I ran AM05 calculations in SIESTA on 6 films that contain gallium, and the table below collects their ionisation energy and minimum direct gap. Structures had been relaxed with r2SCAN prior to these runs.

\begin{tabular}{lrrrr}
\hline
crystal & crystal structure & film & ionisation energy (eV) & minimum direct gap (eV) \\
\hline
Al4GaSb5(010) & Imm2 & 10.9 Å & 4.58 & 1.254 \\
Ga2InP3(10-10) & P6\_3mc & 3.4 Å & 5.20 & 2.026 \\
AlGaS3(001) & C2/m & 13.5 Å & 6.22 & 1.612 \\
GaIn2Sb3(100) & Imm2 & 9.0 Å & 4.43 & 0.927 \\
AlGa4P5(11-20) & R3m & 7.7 Å & 5.30 & 1.601 \\
Al4GaAsP4(11-20) & R3m & 3.9 Å & 5.69 & 2.213 \\
\hline
\end{tabular}

Crystals with a higher ionisation energy mostly have a larger minimum direct gap as well, though not in every case. I note an exception in AlGaS3(001) and Ga2InP3(10-10). The ionisation energy is 6.22 eV for AlGaS3(001) and 5.20 eV for Ga2InP3(10-10), and the minimum direct gap is 1.612 eV and 2.026 eV, so the minimum direct gap of AlGaS3(001) is smaller. The ionisation energy is highest for AlGaS3(001) and lowest for GaIn2Sb3(100), at 6.22 eV and 4.43 eV respectively.